## Crystals of space group C2/m: density and mean nearest-neighbour distance

Calculations with PBEsol in VASP gave the density and mean nearest-neighbour distance of 17 crystals of space group C2/m. The table shows the results. Unlike the other columns, the mean atomic mass is not computed. It is fixed by the formula.

| crystal | mean atomic mass (u) | density (g/cm³) | mean nearest-neighbour distance (Å) |
|---|---|---|---|
| K2Ag4S3 | 67.3 | 5.071 | 2.648 |
| YIn2Cu3O6 | 50.4 | 5.905 | 1.917 |
| Mg4Te2SeS | 57.9 | 4.338 | 2.743 |
| Pb5Se3S2 | 133.7 | 8.135 | 2.984 |
| ZrTaNb4N6 | 60.7 | 9.396 | 2.179 |
| TaSb2 | 141.5 | 10.609 | 2.840 |
| Ca2HfPtO6 | 55.0 | 7.744 | 2.094 |
| SrLaGa8 | 78.4 | 6.436 | 2.691 |
| Fe6Ru | 62.3 | 9.050 | 2.422 |
| KAg3Se2 | 86.8 | 6.245 | 2.725 |
| Na2CO3 | 17.7 | 2.564 | 1.673 |
| Y5InN6 | 53.6 | 6.335 | 2.387 |
| Ta2Co3PtRu2 | 117.0 | 14.666 | 2.632 |
| ZrHfTi2O8 | 41.1 | 5.971 | 1.984 |
| Si2C3 | 18.4 | 3.110 | 1.721 |
| Sc2Sn2O7 | 39.9 | 4.608 | 1.973 |
| CdBi2O6 | 69.6 | 7.733 | 2.083 |

In this table, the density of Ta2Co3PtRu2 is the highest, at 14.666 g/cm³. That of Na2CO3 is the lowest, at 2.564 g/cm³. There is a trend between the mean atomic mass and the density. Crystals with a higher mean atomic mass mostly show a higher density.

KAg3Se2 and ZrTaNb4N6 go against this trend. KAg3Se2 has the higher mean atomic mass of the two, 86.8 u against 60.7 u. Yet its density is lower: 6.245 g/cm³ against 9.396 g/cm³. The atoms of KAg3Se2 are heavier than those of ZrTaNb4N6. They also take up more room, 23.075 Å³ per atom against 10.719 Å³. This is why KAg3Se2 is still the less dense crystal. We can split the table in two. The 3 crystals that contain tantalum average 11.557 g/cm³ in density. The others average 5.946 g/cm³.